Data set of formation energy and shear modulus for crystals that contain nickel

This data set lists the formation energy and shear modulus of 8 crystals that contain nickel, all calculated with MACE-MPA-0 in MACE.

```
crystal        structure  formation energy (eV/atom)  shear modulus (GPa)
CaCoNiAs2          I-4m2                      -0.615                32.49
YVNi2Sn2             R3m                      -0.328                36.10
CoNiPtSi6           I4mm                      -0.416                36.85
CoNiPd2Si2Ge2         Pm                      -0.385                58.06
CoNi5Pd2Si8           Pm                      -0.507                69.64
Fe2Ni3              C2/m                      -0.033                82.20
NiPt              P4/mmm                      -0.094                84.78
FeCoNi2B2           Fmm2                      -0.261               115.93
```

The shear modulus ranges from 32.49 GPa for CaCoNiAs2 to 115.93 GPa for FeCoNi2B2. Looking at the shear modulus and the formation energy side by side, the two tend to rise together. CoNi5Pd2Si8 and YVNi2Sn2 go against this tendency. The shear modulus of CoNi5Pd2Si8 (69.64 GPa) is higher than that of YVNi2Sn2 (36.10 GPa), yet its formation energy (-0.507 eV/atom) is lower than the formation energy of YVNi2Sn2 (-0.328 eV/atom).